# Minimum direct gap and effective hole mass of sheets that contain selenium from calculation

For 9 sheets that contain selenium, the minimum direct gap and effective hole mass listed here were calculated with r2SCAN, using VASP 6.6.1. The crystal structures had been relaxed with r2SCAN+D3(BJ) before these calculations.

```
crystal             form  minimum direct gap (eV)  hole mass (mₑ)
ZrHfSe2S2       2 layers                    0.995           0.232
ZrHf2Se2S4      2 layers                    1.250           0.243
ZrSeS           5 layers                    1.375           0.246
Hf3SeS5         2 layers                    1.931           0.267
Bi2Te2Se        2 layers                    0.847           0.576
InSe            4 layers                    1.795           0.942
MoSe2           3 layers                    1.524           1.010
GaSe            2 layers                    2.240           2.225
GaInTeSe    single layer                    2.172           2.999
```

As a rule, the minimum direct gap tends to be larger where the effective hole mass is larger. For Bi2Te2Se, the effective hole mass of 0.576 mₑ exceeds the 0.243 mₑ of ZrHf2Se2S4, yet its minimum direct gap is smaller, 0.847 eV against 1.250 eV, contrary to the trend. Across the table, the minimum direct gap is largest for GaSe (2.240 eV) and smallest for Bi2Te2Se (0.847 eV).